**Crystals with the wurtzite structure: band gaps**

Below are the calculated band gaps of 13 crystals with the wurtzite structure. The calculations used SCAN as implemented in VASP 6.6.1. Before these calculations, all structures were relaxed with PBE. The mean atomic mass depends only on the formula of a crystal and is therefore not part of the calculated results.

```
crystal  band gap (eV)  mean atomic mass (u)
SiGe             0.686                 50.36
AgTe             0.000                117.73
GaN              2.002                 41.87
SiSn             0.294                 73.40
ZnO              1.081                 40.69
BN               5.721                 12.41
InP              0.856                 72.90
InSb             0.000                118.29
SiC              2.676                 20.05
CdS              1.497                 72.23
SnC              0.923                 65.36
InN              0.000                 64.41
AlN              4.676                 20.49
```

In most pairs of crystals, the one with the larger band gap has the lower mean atomic mass. The tendency does not hold for InP and InN. Although the band gap of InP is larger (0.856 eV compared with 0.000 eV), its mean atomic mass of 72.90 u is higher than the 64.41 u of InN. The band gap falls steadily along BN 5.721 eV, AlN 4.676 eV, GaN 2.002 eV, InN 0.000 eV, a series in which one element moves down its group of the periodic table. Of the crystals in the table, 4 contain nitrogen. Their mean band gap is 3.100 eV, against 0.890 eV for the others.